### Table of mean nearest-neighbour distance, work function, net spin moment per atom and density of states near the Fermi level for films with (101) faces

For 6 films with (101) faces, the table gives the mean nearest-neighbour distance, work function, net spin moment per atom and density of states near the Fermi level as calculated with PBE in the unnamed code.

| crystal | crystal structure | film | mean nearest-neighbour distance (Å) | work function (eV) | net moment per atom (μB) | DOS within 0.2 eV of the Fermi level (states/eV per atom) |
|---|---|---|---|---|---|---|
| NiPt(101) | P4/mmm | 8.7 Å | 2.62 | 5.303 | 0.549 | 1.6 |
| Fe3Ni5Ru2(101) | – | 10 Å, Ru at the surface | 2.51 | 5.178 | 1.241 | 1.0 |
| Al2Fe3Ni5(101) | – | 10 Å, Al at the surface | 2.49 | 4.706 | 0.997 | 0.7 |
| FeNi(101) | – | 10 Å, Fe at the surface | 2.48 | 4.884 | 1.687 | 0.9 |
| Mn2Fe3Ni5(101) | – | 10 Å, Mn at the surface | 2.48 | 4.701 | 1.842 | 0.7 |
| Cu3SO2(101) | – | 8 Å, S at the surface | 1.96 | 5.344 | 0.050 | 0.4 |

- Among these crystals, Mn2Fe3Ni5(101) has the largest net spin moment per atom, at 1.842 μB, and Cu3SO2(101) the smallest net spin moment per atom, at 0.050 μB.
- A larger net spin moment per atom mostly goes with a smaller work function.
- One exception is Fe3Ni5Ru2(101), whose net spin moment per atom (1.241 μB) is larger than that of Al2Fe3Ni5(101) (0.997 μB) while its work function (5.178 eV) is larger than that of Al2Fe3Ni5(101) (4.706 eV).